For 9 crystals of three elements, the minimum direct gaps were calculated with HSE06@PBE using GPAW 26.7.0, and the results are collected in the table below. The crystal structures were relaxed beforehand with PBE. The mean atomic mass column is taken from the formula rather than from the calculations.

```
crystal	minimum direct gap (eV)	mean atomic mass (u)
GeSnTe2 (R3m)	0.81	112
GeSnO4 (I4_1md)	2.45	43
Al2BiSb (P-4m2)	0.93	96
CaAg2O2 (C2/c)	2.44	58
SrMgCl4 (Cmc2_1)	6.26	42
Zn3Se2S (Imm2)	2.36	64
WMoO6 (Pmma)	1.77	47
HfGeTe4 (Cmc2_1)	1.03	127
Ca2SnS4 (Ama2)	3.49	47
```

SrMgCl4 tops the table for minimum direct gap with 6.26 eV, while GeSnTe2 comes last with 0.81 eV. Crystals with a larger minimum direct gap generally have a lower mean atomic mass, although the trend is not without exceptions. The tendency does not hold for CaAg2O2 and WMoO6. The minimum direct gap is 2.44 eV for CaAg2O2 and 1.77 eV for WMoO6, while the mean atomic mass is 58 u and 47 u respectively, so the mean atomic mass of CaAg2O2 is higher. The mean minimum direct gap is 1.43 eV among the 3 crystals that contain germanium and 2.88 eV among the rest.